Fermi velocity, mean nearest-neighbour distance and density of states near the Fermi level of crystals that contain palladium from calculation

For 8 crystals that contain palladium, we calculated the Fermi velocity, mean nearest-neighbour distance and density of states near the Fermi level with PBEsol, using Quantum ESPRESSO. The results are given below.

\begin{tabular}{lrrr}
\hline
crystal & mean Fermi velocity (×10⁵ m/s) & mean nearest-neighbour distance (Å) & DOS within 0.2 eV of the Fermi level (states/eV per atom) \\
\hline
LaPd2Si (R-3m) & 5.65 & 2.660 & 0.534 \\
AgPd3 (Cmmm) & 3.37 & 2.749 & 1.104 \\
AlPd3 (Cu3Au type) & 3.52 & 2.724 & 0.807 \\
MnPd2Sb (Heusler) & 5.45 & 2.758 & 0.423 \\
PdPtTe2 (R3m) & 7.96 & 2.615 & 0.494 \\
Ni3Pd (R-3m) & 2.59 & 2.463 & 1.613 \\
TiPd2 (I4/mmm) & 3.39 & 2.652 & 0.672 \\
Al2Pd (antifluorite) & 10.70 & 2.549 & 0.380 \\
\hline
\end{tabular}

The density of states near the Fermi level spans from 0.380 states/eV per atom for Al2Pd to 1.613 states/eV per atom for Ni3Pd. Crystals with a higher Fermi velocity tend to have a lower density of states near the Fermi level. Compared with MnPd2Sb, LaPd2Si has a higher Fermi velocity (5.65 ×10⁵ m/s against 5.45 ×10⁵ m/s) but a higher density of states near the Fermi level (0.534 states/eV per atom against 0.423 states/eV per atom), contrary to the trend.